### Distance to the site's neighbours and change in volume per atom for a set of point defects in crystals that contain titanium

For 9 point defects in crystals that contain titanium I computed the distance to the site's neighbours and change in volume per atom with PBEsol in VASP 6.6.1, and the results are collected in the table below.

```
crystal,crystal structure,defect,mean distance to neighbours (Å),change in volume (%)
HfTiO4,I-4m2,"Nb-doped, cell of 30 atoms",1.977,-0.533
TiNbMo2N4,P2/m,25% W,2.157,0.175
Ti2CrCN2,P-3m1,"O-doped, cell of 24 atoms",2.177,-0.564
Ti2NbCN2,Imm2,10% P,2.337,3.824
ZrTiVN3,P3m1,8.33% Cl,2.417,5.273
HfTi2TaSi8,Pm,"V-doped, cell of 24 atoms",2.646,-0.903
TiAlCo4,F-43m,"In-doped, cell of 24 atoms",2.792,2.165
Ti2AlRu,P4/mmm,25% Ga,2.857,-0.276
Ti5Al2C3,R-3m,25% Pb,3.040,2.374
```

The distance to the site's neighbours spans from 1.977 Å for Nb-doped HfTiO4 up to 3.040 Å for Ti5Al2C3 with 25% Pb. Comparing the change in volume per atom with the distance to the site's neighbours row by row, no consistent pattern shows up. The mean distance to the site's neighbours is 2.896 Å over the 3 crystals that contain aluminium and 2.285 Å over the others.